**Calculated volume per atom and density of states near the Fermi level for crystals of two elements**

Here are calculated volume per atom and density of states near the Fermi level for 19 crystals of two elements. The calculations were done with revPBE in GPAW 26.7.0.

```
crystal              volume per atom (Å³)  DOS within 0.2 eV of the Fermi level (states/eV per atom)
TaN (WC type)                      11.047                                                      0.034
GaBi (zinc blende)                 34.293                                                      0.119
ScSb (rock salt)                   25.961                                                      0.178
NaAu2 (cubic Laves)                21.669                                                      0.262
SiSn (P-3m1)                       28.130                                                      0.277
WC (NiAs type)                     10.672                                                      0.290
Al2Pt (CdI2 type)                  15.950                                                      0.357
Mg3In (Cu3Au type)                 23.351                                                      0.415
IrSn (NiAs type)                   20.057                                                      0.417
GaFe3 (Cu3Au type)                 12.598                                                      0.438
AlNi (Amm2)                        12.686                                                      0.508
TiSi (Cmmm)                        14.870                                                      0.596
InRh (CsCl type)                   17.283                                                      0.603
Ta4Ge3 (C2/m)                      18.210                                                      0.657
ZrAs (zinc blende)                 28.142                                                      0.717
InPt3 (Cu3Au type)                 16.806                                                      0.792
AlRu (CsCl type)                   13.774                                                      0.836
TaMo3 (Pm-3n)                      16.836                                                      0.901
TaAl2 (fluorite)                   20.877                                                      1.083
```

Of all entries, TaAl2 has the highest density of states near the Fermi level, at 1.083 states/eV per atom, and TaN has the lowest, at 0.034 states/eV per atom. I see no clear relation between density of states near the Fermi level and volume per atom in this table. The 4 crystals that contain aluminium have a mean density of states near the Fermi level of 0.696 states/eV per atom. The others average 0.446 states/eV per atom.